The table summarizes the band gaps computed for 9 crystals that contain nitrogen, using the TASK method as implemented in VASP 6.6.1. Structural relaxation was performed separately, using PBEsol, before the properties were computed. The mean atomic mass column is determined by the formula of each crystal, not by the calculations.

| crystal | band gap (eV) | mean atomic mass (u) |
|---|---|---|
| Ga8AsN7 (P3m1) | 1.51 | 45.7 |
| Hf2TeN2 (Immm) | 1.58 | 102.5 |
| TaZn2N3 (C2/m) | 1.69 | 59.0 |
| TaCd2N3 (C2/m) | 1.94 | 74.6 |
| TaZnCdN3 (C2/m) | 1.95 | 66.8 |
| Al2GaInN4 (R3m) | 2.00 | 36.8 |
| Hf2SeN2 (Immm) | 2.90 | 92.8 |
| Hf2SN2 (Immm) | 2.98 | 83.4 |
| GaN (wurtzite) | 3.02 | 41.9 |

- The upper end of the band gap range is occupied by GaN (3.02 eV) and the lower end by Ga8AsN7 (1.51 eV).
- A clear connection between band gap and mean atomic mass cannot be established from these data.
- A steady decline in band gap is observed along the series Hf2SN2 2.98 eV, Hf2SeN2 2.90 eV, Hf2TeN2 1.58 eV, in which one element is exchanged for successively heavier members of the same group.